Results for crystals that contain zirconium: shear modulus and elastic constant C33

So far I have finished 17 crystals that contain zirconium. The table shows their shear modulus and elastic constant C33, all calculated with PET-MAD-S 1.6 in UPET.

| crystal | structure | shear modulus (GPa) | C33 (GPa) |
|---|---|---|---|
| ZrMoN2 | P-3m1 | 146.9 | 531.3 |
| ZrTi4N5 | I4/mmm | 146.2 | 511.9 |
| ZrHf2PC | R3m | 82.6 | 269.1 |
| Zr3CN2 | I4/mmm | 149.9 | 473.4 |
| Zr3NbB8 | P6/mmm | 190.4 | 349.0 |
| Zr6AlSiC4 | P-6m2 | 100.0 | 237.8 |
| ZrNbN2 | P4/mmm | 93.7 | 496.4 |
| Zr3W3Sb2 | R32 | 70.3 | 227.0 |
| Zr2TiZn | P4/mmm | 25.2 | 96.1 |
| ZrSiN2 | P4/mmm | 99.1 | 382.0 |
| Zr2AlSb3 | P-4m2 | 51.1 | 162.7 |
| Zr2Si3C5 | R3m | 63.9 | 346.5 |
| SrZrZn6Ge3 | P-6 | 44.4 | 120.4 |
| Zr2VN3 | P-6m2 | 147.5 | 607.7 |
| SrZrPt2Bi2 | R3m | 31.2 | 71.5 |
| YZrHf2 | P-6m2 | 44.2 | 144.0 |
| Zr10AlGaSi6 | P-31m | 75.7 | 209.2 |

I find the highest shear modulus for Zr3NbB8, at 190.4 GPa, and the lowest shear modulus for Zr2TiZn, at 25.2 GPa. I see a general tendency for a higher shear modulus to go with a higher elastic constant C33.

The trend fails for Zr3NbB8 and ZrTi4N5. Zr3NbB8 leads in shear modulus, 190.4 GPa to 146.2 GPa, and yet its elastic constant C33 of 349.0 GPa is lower than the 511.9 GPa of ZrTi4N5. Among the crystals that contain nitrogen, 6 in all, the shear modulus averages 130.6 GPa, against 70.8 GPa for the others.

These results do not establish that all of the crystals can be made. Some of them exist so far only on paper.